Comparing minimum direct gap, volume per atom and density across crystals that contain boron

We used Quantum ESPRESSO with WC to calculate the minimum direct gap, volume per atom and density of 11 crystals that contain boron. The table shows what came out. The mean atomic mass in the table is not a calculated result, since it follows directly from the formula.

```
crystal,minimum direct gap (eV),mean atomic mass (u),volume per atom (Å³),density (g/cm³)
B6P (R-3m),2.4,13.7,8.7,2.6
AlBN2 (P3m1),4.9,16.5,8.2,3.3
B2PN (P-4m2),0.3,16.7,8.6,3.2
B2PN (Pmc2_1),0.9,16.7,8.6,3.2
AlBPN (P3m1),1.2,20.7,11.5,3.0
ScBO3 (R-3c),4.3,20.8,9.9,3.5
InBO3 (R-3c),3.3,34.7,10.5,5.5
GaBP2 (P3m1),1.0,35.6,15.7,3.8
BAs (zinc blende),3.3,42.9,13.7,5.2
BAs (wurtzite),2.1,42.9,13.7,5.2
Ga2BSbAs2 (P3m1),0.7,70.3,21.1,5.5
```

Crystals with a higher mean atomic mass mostly also have a higher density. AlBPN and AlBN2 depart from this pattern. The mean atomic mass is higher for AlBPN (20.7 u) than for AlBN2 (16.5 u), yet the density of AlBPN, at 3.0 g/cm³, is lower than the 3.3 g/cm³ found for AlBN2. Although AlBPN has the heavier atoms, they are spread over more volume, 11.5 Å³ versus 8.2 Å³ for AlBN2. That is why AlBPN is the less dense of the two. For the 3 crystals in the table that contain arsenic, the mean density comes to 5.3 g/cm³. For all the others it is 3.5 g/cm³.